# Calculated mean nearest-neighbour distance, minimum direct gap and maximum zone-centre phonon frequency without LO shift of crystals that contain zinc

Here we report calculated mean nearest-neighbour distance, minimum direct gap and maximum zone-centre phonon frequency without LO shift for 9 crystals that contain zinc. All values come from PBEsol calculations run in VASP 6.6.1.

```
crystal      structure  mean nearest-neighbour distance (Å)  minimum direct gap (eV)  max. phonon at Γ, no LO shift (cm⁻¹)
Zn5Hg3SeS7        P3m1                               2.3718                    0.272                                332.27
Na2ZnSnSe3S         Cm                               2.5452                    0.582                                299.28
MgZn3O4           Pmmm                               2.1217                    1.373                                504.43
Zn2CdS3          I-4m2                               2.3617                    1.557                                317.16
MgZnO2           P-3m1                               2.1157                    1.875                                645.04
Mg2ZnCdS4           Pm                               2.3923                    2.000                                360.38
ZnBeGe2N4          I-4                               1.8383                    2.404                                745.69
Sr2ZnMoO6         I4/m                               2.0605                    2.432                                796.65
Zn3N2O8         P2_1/c                               1.5210                    3.481                                995.93
```

Crystals with a higher maximum zone-centre phonon frequency without LO shift mostly show a larger minimum direct gap too, although not every pair need follow this. One departure concerns Zn5Hg3SeS7 and Na2ZnSnSe3S. With 332.27 cm⁻¹, Zn5Hg3SeS7 has a higher maximum zone-centre phonon frequency without LO shift than Na2ZnSnSe3S with 299.28 cm⁻¹, but its minimum direct gap is smaller: 0.272 eV compared with 0.582 eV.

Of all the entries, Zn3N2O8 reaches the largest minimum direct gap (3.481 eV), while Zn5Hg3SeS7 has the smallest minimum direct gap (0.272 eV). Of the crystals listed, 4 contain sulfur. Their minimum direct gap averages 1.103 eV, against 2.313 eV for the remaining ones.